The table lists maximum atomic spin moment and maximum atomic orbital moment for 6 silicon-doped crystals, calculated with PBEsol+SOC in VASP 6.6.1. Structure relaxation precedes these calculations and uses r2SCAN.

| crystal | crystal structure | defect | max. spin moment of an atom (μB) | max. orbital moment of an atom (μB) |
|---|---|---|---|---|
| Cu2GeO4 | I4_1/amd | Si-doped, cell of 28 atoms | 0.55 | 0.03 |
| CaO | rock salt | Si-doped, cell of 32 atoms | 0.48 | 0.02 |
| SrO | rock salt | Si-doped, cell of 32 atoms | 0.46 | 0.01 |
| SrTiO3 | cubic perovskite | Si-doped, cell of 40 atoms | 0.45 | 0.00 |
| BeS | zinc blende | Si-doped, cell of 54 atoms | 0.40 | 0.00 |
| ZnS | zinc blende | Si-doped, cell of 32 atoms | 0.34 | 0.00 |

As a rule, where the maximum atomic orbital moment is larger, the maximum atomic spin moment is larger too. The maximum atomic spin moment is largest for Si-doped Cu2GeO4, at 0.55 μB, and smallest for Si-doped ZnS, at 0.34 μB.